The following table presents calculated values of the Debye temperature, elastic constant C12, lattice parameter a and elastic constant C11 for 10 crystals with the cubic perovskite structure that contain oxygen. The calculations were performed in LAMMPS with rigid-ion Morse.

```
crystal  elastic Debye temperature (K)  C12 (GPa)  a (Å)  C11 (GPa)
CaTiO3                             757      121.8  3.848      290.4
SrZrO3                             598       72.0  4.159      401.2
SrSnO3                             535       88.6  4.068      288.3
BaSnO3                             491       97.5  4.125      267.3
CaGeO3                             748      155.6  3.747      334.4
CaSnO3                             593       81.2  4.014      315.3
BaGeO3                             531      159.9  3.916      247.8
BaZrO3                             552       82.8  4.196      375.9
SrTiO3                             630      125.9  3.923      255.2
BaTiO3                             540      130.5  4.003      227.5
```

- The lattice parameter a ranges from 3.747 Å for CaGeO3 to 4.196 Å for BaZrO3.
- Crystals with a larger lattice parameter a tend to have a lower elastic constant C12, although the relation is not strict.
- The tendency does not hold for BaSnO3 and CaSnO3. The lattice parameter a is 4.125 Å for BaSnO3 and 4.014 Å for CaSnO3, but the elastic constant C12 of BaSnO3, 97.5 GPa, is higher than the 81.2 GPa of CaSnO3.